## Crystals that contain germanium, density, mean nearest-neighbour distance and formation energy

For 9 crystals that contain germanium I ran HSE06 calculations in the unnamed plane-wave code to get the density, mean nearest-neighbour distance and formation energy. The values are in the table.

| crystal | structure | density (g/cm³) | mean nearest-neighbour distance (Å) | formation energy (eV/atom) |
|---|---|---|---|---|
| SiGeO4 | F-43m | 2.440 | 1.62 | -2.2496 |
| Si3Ge3N8 | Cc | 4.319 | 1.75 | -0.6255 |
| Si3Ge2SnN8 | Cc | 4.564 | 1.76 | -0.5275 |
| CoPtSiGe | Pmc2_1 | 10.801 | 2.33 | -0.4677 |
| Si3GeC4 | Cm | 3.990 | 1.89 | -0.1317 |
| BaGe5 | P6/mmm | 6.104 | 2.80 | -0.1184 |
| Al2Ge3 | Fmmm | 5.089 | 2.75 | 0.2795 |
| Zn2Ge3 | C2/m | 6.465 | 2.61 | 0.2839 |
| Cd2Ge3 | C2/m | 7.001 | 2.74 | 0.3194 |

The formation energy and the mean nearest-neighbour distance tend to rise together in this table, although a few rows break the pattern. Compare Zn2Ge3 and BaGe5. The formation energy of Zn2Ge3 is higher (0.2839 eV/atom against -0.1184 eV/atom), and still its mean nearest-neighbour distance is smaller (2.61 Å against 2.80 Å). Taking only the 5 crystals that contain silicon, I get a mean formation energy of -0.8004 eV/atom. The others give 0.1911 eV/atom.